## Calculated band gaps of crystals of space group Cm

For 9 crystals of space group Cm, the band gaps were calculated with PBE in VASP 6.6.1. The results follow. Mean atomic masses are taken from the formulas, not from the calculations.

| crystal | band gap (eV) | mean atomic mass (u) |
|---|---|---|
| KF | 6.26 | 29.05 |
| Sc5Al11N16 | 3.43 | 23.30 |
| Sc3Al5N8 | 3.40 | 23.86 |
| Al2BN3 | 2.84 | 17.80 |
| YAl3N4 | 2.40 | 28.23 |
| AgCl | 0.82 | 71.66 |
| Cd4S3 | 0.80 | 77.97 |
| GeSb4Te4 | 0.12 | 118.90 |
| Al4W5Mo7 | 0.00 | 106.17 |

The mean atomic mass and the band gap broadly move in opposite directions across the table. Compare KF and Al2BN3. The mean atomic mass is higher for KF (29.05 u) than for Al2BN3 (17.80 u), while the band gap is larger for KF (6.26 eV) than for Al2BN3 (2.84 eV). KF shows the largest band gap of the set, 6.26 eV, and Al4W5Mo7 the smallest, 0.00 eV.